Exercise: work function and surface energy for films with (001) faces

The table lists the work function and surface energy of 12 films with (001) faces. All values were calculated with r2SCAN in GPAW.

```
crystal,crystal structure,film,work function (eV),surface energy (J/m²)
K(001),bcc,15.6 Å,2.2,0.124
BaPtGe(001),P2_13,10.1 Å,2.9,0.960
Ag2Pt3(001),C2/m,13.5 Å,4.4,1.345
ZrN(001),rock salt,13.7 Å,2.1,1.560
MgAl2Cu(001),Cmcm,3.5 Å,4.2,1.578
TaC(001),rock salt,4.5 Å,3.1,1.810
CoSi(001),P2_13,11.0 Å,4.6,2.083
Pt2Mo(001),Immm,16.5 Å,5.5,2.440
HfPdSi(001),Pnma,15.1 Å,3.8,2.511
IrMo(001),Pmma,9.6 Å,5.1,2.644
IrW(001),Pmma,14.4 Å,5.1,2.649
AlMoB(001),Cmcm,7.7 Å,4.4,2.946
```

Of all the crystals, AlMoB(001) has the highest surface energy. It is 2.946 J/m². At the other end stands K(001), with 0.124 J/m². Sort the crystals by work function. The surface energy then mostly grows as well. So a larger work function tends to mean a higher surface energy. The trend fails for Pt2Mo(001) and AlMoB(001). Their work function values are 5.5 eV and 4.4 eV. Their surface energy values are 2.440 J/m² and 2.946 J/m². The surface energy of Pt2Mo(001) is lower, although its work function is larger. Take the 3 crystals that contain molybdenum. Their surface energy is 2.677 J/m² on average. The remaining crystals average 1.624 J/m².